The following table gives the volume per atom and effective electron mass for 9 crystals of three elements. Every entry is the result of a PBE calculation performed with CP2K.

| crystal | structure | volume per atom (Å³) | electron mass (mₑ) |
|---|---|---|---|
| NaAsSe2 | R-3m | 23.93 | 0.141 |
| ZrHfSe4 | I4_1/a | 24.45 | 0.231 |
| SrLiP | P-62m | 22.77 | 0.324 |
| Sn2TeS3 | C2 | 33.81 | 0.361 |
| LuAsO4 | I4_1/amd | 13.14 | 0.424 |
| AlBiO3 | R-3c | 11.20 | 0.432 |
| SrCa2F6 | P-3m1 | 14.97 | 0.545 |
| SrTiO3 | cubic perovskite | 12.31 | 0.566 |
| Cs2SnCl6 | Fm-3m | 34.44 | 0.679 |

- Of the crystals in the table, Cs2SnCl6 has the largest volume per atom, 34.44 Å³, and AlBiO3 the smallest, 11.20 Å³.
- Between effective electron mass and volume per atom the table shows no evident connection.
- If I take only the 3 crystals that contain oxygen, the mean volume per atom comes to 12.22 Å³. The remaining crystals give a mean of 25.73 Å³.